Calculated surface energy, minimum direct gap, ionisation energy and mean nearest-neighbour distance of films with (10-10) faces that contain tellurium

For 8 films with (10-10) faces that contain tellurium, the surface energy, minimum direct gap, ionisation energy and mean nearest-neighbour distance were calculated with PBEsol using Quantum ESPRESSO. The results are given in the table below.

```
crystal	crystal structure	film	surface energy (J/m²)	minimum direct gap (eV)	ionisation energy (eV)	mean nearest-neighbour distance (Å)
NaLaTe2(10-10)	R-3m	6.6 Å	0.579	1.2	4.33	3.0406
Pb6Te5Se(10-10)	P-3m1	11.7 Å	0.433	0.4	4.59	3.0299
Pb3Te2Se(10-10)	P-3m1	11.6 Å	0.448	0.5	4.55	2.9993
CdTe(10-10)	wurtzite	15.8 Å	0.243	1.1	5.25	2.7820
HgTe(10-10)	P3_221	13.0 Å	0.326	0.9	4.90	2.7148
MgZnCdTe3(10-10)	P6_3mc	3.9 Å	0.254	2.0	5.40	2.6581
Cd3TeSe2(10-10)	P6_3mc	11.4 Å	0.247	0.9	5.30	2.6358
ZnTe(10-10)	wurtzite	11.1 Å	0.295	1.7	5.15	2.5842
```

Of the crystals in the table, NaLaTe2(10-10) had the largest mean nearest-neighbour distance (3.0406 Å) and ZnTe(10-10) the smallest mean nearest-neighbour distance (2.5842 Å). On the whole, the ionisation energy and the mean nearest-neighbour distance moved in opposite directions: crystals whose ionisation energy was higher mostly had a smaller mean nearest-neighbour distance. Compared with ZnTe(10-10), MgZnCdTe3(10-10) had a higher ionisation energy (5.40 eV against 5.15 eV) but a larger mean nearest-neighbour distance (2.6581 Å against 2.5842 Å), contrary to the trend.